### Crystals of space group Cm that contain sulfur: band gap and formation energy

This table holds calculated band gap and formation energy for 16 crystals of space group Cm that contain sulfur. The calculations used PBEsol and were run in Quantum ESPRESSO. The mean atomic mass needs no calculation. It is fixed by the formula.

```
crystal     mean atomic mass (u)  band gap (eV)  formation energy (eV/atom)
ZnCd3S4                    66.36          1.185                       −0.66
Cd4Te3S                   108.06          0.304                       −0.40
AlGaIn2S5O                 50.26          0.675                       −0.86
Cd3HgTe2S2                107.14          0.000                       −0.36
Zr4Se3S5                   63.51          0.000                       −1.49
Cd2Hg6SeS7                108.23          0.000                       −0.29
Cd4HgS5                    81.05          0.607                       −0.54
Al3GaS6                    34.30          1.663                       −0.98
Ge3PbS4                    69.17          0.467                       −0.35
Hg5PbSe4S2                132.51          0.000                       −0.19
Sn2TeS                     99.27          0.000                       −0.36
CdPbS2                     95.93          0.837                       −0.54
Cd5PbSe4S2                 95.77          0.686                       −0.51
Cd6Te2Se3S                 99.89          0.424                       −0.49
Zn5Cd3S8                   57.54          1.499                       −0.73
Mg10TeSe8S                 51.72          1.789                       −1.18
```

Of all crystals listed, Hg5PbSe4S2 has the highest formation energy (−0.19 eV/atom) and Zr4Se3S5 the lowest (−1.49 eV/atom). Crystals with a higher mean atomic mass mostly have a higher formation energy as well. The tendency does not hold for Cd6Te2Se3S and Ge3PbS4. Here Cd6Te2Se3S has the higher mean atomic mass, 99.89 u against 69.17 u, but a lower formation energy, −0.49 eV/atom against −0.35 eV/atom. Splitting the table, the 4 crystals that contain mercury average −0.34 eV/atom in formation energy. The others average −0.71 eV/atom.